**Table of maximum gap near the Fermi level and maximum atomic spin moment for point defects in crystals that contain chromium**

Here you will find 11 point defects in crystals that contain chromium, each with its maximum gap near the Fermi level and maximum atomic spin moment as calculated in GPAW at the r2SCAN level.

<table>
<tr><th>crystal</th><th>crystal structure</th><th>defect</th><th>max. gap near the Fermi level (eV)</th><th>max. spin moment of an atom (μB)</th></tr>
<tr><td>CrCuS2</td><td>R3m</td><td>Pb-doped, cell of 28 atoms</td><td>0.4</td><td>2.8</td></tr>
<tr><td>CrAgSe2</td><td>R3m</td><td>Rb-doped, cell of 28 atoms</td><td>0.5</td><td>3.0</td></tr>
<tr><td>NaCrS2</td><td>R-3m</td><td>Cr vacancy, cell of 27 atoms</td><td>1.3</td><td>2.7</td></tr>
<tr><td>Cr2S3</td><td>R-3</td><td>P-doped, cell of 30 atoms</td><td>0.3</td><td>2.7</td></tr>
<tr><td>MgCr2O4</td><td>spinel</td><td>Mg-on-Cr antisite, cell of 28 atoms</td><td>2.0</td><td>2.7</td></tr>
<tr><td>ZnCr2Se4</td><td>spinel</td><td>Cr vacancy, cell of 27 atoms</td><td>0.2</td><td>2.9</td></tr>
<tr><td>K3NaCr2O8</td><td>P-3m1</td><td>Sr-doped, cell of 28 atoms</td><td>2.8</td><td>0.7</td></tr>
<tr><td>Cr2CdS4</td><td>spinel</td><td>6.25% P</td><td>0.8</td><td>2.8</td></tr>
<tr><td>VCrO4</td><td>Cmcm</td><td>25% Hf</td><td>1.4</td><td>2.6</td></tr>
<tr><td>ZnCr2O4</td><td>I4_1/amd</td><td>O vacancy, cell of 27 atoms</td><td>1.7</td><td>2.8</td></tr>
<tr><td>NaCrO2</td><td>R-3m</td><td>Cr vacancy, cell of 27 atoms</td><td>1.8</td><td>2.4</td></tr>
</table>

Crystals with a larger maximum gap near the Fermi level mostly have a smaller maximum atomic spin moment. Cr2CdS4 with 6.25% P does not fit this tendency. Its maximum gap near the Fermi level is larger than that of P-doped Cr2S3 (0.8 eV against 0.3 eV), yet its maximum atomic spin moment is larger (2.8 μB against 2.7 μB).